### Calculated shear modulus and longitudinal speed of sound of crystals of space group Cm

The following table gives calculated values of the shear modulus and longitudinal speed of sound for 7 crystals of space group Cm. All calculations were carried out with PET-MAD-S 1.6+D3(BJ) in UPET 0.3.1.

| crystal | shear modulus (GPa) | longitudinal speed of sound (km/s) |
|---|---|---|
| Sc4AlGa3N8 | 146.3 | 8.926 |
| Al2B3As4P | 74.3 | 6.878 |
| Al5InAs2P4 | 41.7 | 6.296 |
| Al4SbAs2P | 37.6 | 5.670 |
| Ga2In3Sb5 | 23.8 | 3.693 |
| CaCu2SiSeS3 | 17.0 | 4.738 |
| MgZnCd4Te6 | 13.8 | 3.289 |

The highest shear modulus in the table was that of Sc4AlGa3N8, 146.3 GPa, and the lowest was that of MgZnCd4Te6, 13.8 GPa. The shear modulus and the longitudinal speed of sound went largely together: a higher shear modulus usually came with a higher longitudinal speed of sound.

An exception was found in Ga2In3Sb5 and CaCu2SiSeS3. Although the shear modulus was higher for Ga2In3Sb5 (23.8 GPa) than for CaCu2SiSeS3 (17.0 GPa), the longitudinal speed of sound of Ga2In3Sb5 was lower: 3.693 km/s against 4.738 km/s. The mean shear modulus was 75.0 GPa for the 4 crystals that contain aluminium and 18.2 GPa for the others.